We look at 12 crystals of space group R3m that contain carbon in this table. The columns hold the formation energy, density of states near the Fermi level, volume per atom and density. Every value was calculated with VASP using r2SCAN.

| crystal | formation energy (eV/atom) | DOS within 0.2 eV of the Fermi level (states/eV per atom) | volume per atom (Å³) | density (g/cm³) |
|---|---|---|---|---|
| NbAlSiC | -0.23 | 0.26 | 13.2 | 5.01 |
| CdSiTeC | 0.57 | 0.12 | 22.5 | 5.17 |
| YNbCS | -1.19 | 0.25 | 15.9 | 5.89 |
| NbVSiC | -0.43 | 0.89 | 12.9 | 5.94 |
| NbVCN | -0.84 | 0.42 | 10.1 | 6.96 |
| Ge4SnPb4C | 0.51 | 0.19 | 28.7 | 7.24 |
| Ti4WC2N3 | -1.31 | 0.40 | 9.9 | 7.42 |
| Ge2SnPb5C2 | 0.84 | 0.38 | 25.7 | 8.55 |
| TaVSiC | -0.41 | 0.88 | 12.8 | 8.81 |
| Nb3VWC5 | -0.47 | 0.45 | 10.6 | 8.96 |
| TiTaC | -0.68 | 0.65 | 13.6 | 9.83 |
| Hf3VWC5 | -0.78 | 0.31 | 11.2 | 12.26 |

Start with the extremes. Ge4SnPb4C has the largest volume per atom in the table, at 28.7 Å³. Ti4WC2N3 has the smallest, at 9.9 Å³. There is a trend here. As the formation energy goes up, the volume per atom tends to go up too. Expect some exceptions. Not every pair follows the trend. For TaVSiC the formation energy is -0.41 eV/atom and the volume per atom is 12.8 Å³. For YNbCS they are -1.19 eV/atom and 15.9 Å³. So TaVSiC has the higher formation energy, but its volume per atom is smaller. Now group the crystals. Take the 5 that contain vanadium. Their volume per atom averages 11.5 Å³. For the rest, the average is 18.5 Å³.

These results say nothing about whether each crystal can be made. A few of them are known only on paper.